### Calculated density and volume per atom of crystals of space group P1

Calculations with PBE in VASP were carried out for 9 crystals of space group P1, and the resulting density and volume per atom are collected below. Unlike the other values, the mean atomic mass was not calculated but taken from the formula.

| crystal | density (g/cm³) | volume per atom (Å³) | mean atomic mass (u) |
|---|---|---|---|
| Pt9Rh7 | 17.25 | 14.9 | 154.8 |
| Ag7Sn5 | 8.46 | 22.1 | 112.4 |
| Ni16Si16H | 5.90 | 11.8 | 42.1 |
| Bi | 9.55 | 36.3 | 209.0 |
| Ba2ZnP2 | 4.56 | 29.3 | 80.4 |
| MgSe | 3.19 | 26.9 | 51.6 |
| BeTe | 4.99 | 22.7 | 68.3 |
| Al8O11 | 3.74 | 9.2 | 20.6 |
| AlH4 | 0.98 | 10.5 | 6.2 |

On the whole, the mean atomic mass is higher where the volume per atom is larger, although the tendency is not strict. One departure from this is found for MgSe compared with Pt9Rh7. The volume per atom is larger for MgSe (26.9 Å³ against 14.9 Å³), but the mean atomic mass is lower (51.6 u against 154.8 u). For Bi, a volume per atom of 36.3 Å³ is obtained, the largest in the table. The smallest, 9.2 Å³, is obtained for Al8O11.